**Calculated band gaps of crystals of space group I-4**

Listed: 11 crystals of space group I-4, with their band gaps from PBE calculations in CP2K 2026.2. The geometries used here come from a relaxation with PBEsol. The mean atomic mass follows directly from the formula and was not calculated.

```
crystal     band gap (eV)  mean atomic mass (u)
ZrHfSi2O8             4.4                 37.82
Zr2HfSnO8             3.8                 50.64
ZrHfGeSnO8            3.5                 49.09
Lu2NbVO8              2.7                 51.81
ZrSi2GeO8             2.5                 29.00
LiIn2AgS4             1.3                 59.09
TiZnCu2S4             0.7                 46.07
ZrHfVGeO8             0.0                 43.44
SrCaHfIrO6            0.0                 59.44
HfMo2SiO8             0.0                 43.87
NiCu2SnS4             0.0                 54.09
```

In this table, band gap and mean atomic mass show no clear relation. The 5 crystals that contain zirconium have a mean band gap of 2.8 eV, the others one of 0.8 eV.